## Table of Young's modulus and Debye temperature for crystals of space group Cm

This table holds calculated values of the Young's modulus and Debye temperature for 15 crystals of space group Cm. All calculations used PET-OMat-S and were run in UPET 0.3.1.

```
crystal,Young's modulus (GPa),elastic Debye temperature (K)
Rb2Sn4Br5Cl5,9.32,102
NaGaHg2Se3S,32.47,161
Mn2TeS,29.41,180
Zn7Hg2Te6S3,53.23,208
Au4AsP5,77.38,228
GaIn2AsP2,81.19,293
Ni2PdPt2,183.85,300
LiCrSeS,77.56,351
AlIn5P2N4,112.85,356
TiTa3Nb2C3,253.18,416
FeCo3Ni,199.38,441
Co3RhRu,247.02,460
Al3Ga2In3PN7,166.44,488
WMoSi2Ge2,328.67,522
ScAl3In2N6,187.85,556
```

The Young's modulus and the Debye temperature broadly follow each other in this table: where one is higher, the other is mostly higher. Against the tendency, the Debye temperature of TiTa3Nb2C3 is lower than that of Al3Ga2In3PN7 (416 K against 488 K), even though TiTa3Nb2C3 has the higher Young's modulus (253.18 GPa against 166.44 GPa). The Debye temperature ranges from 102 K for Rb2Sn4Br5Cl5 to 556 K for ScAl3In2N6.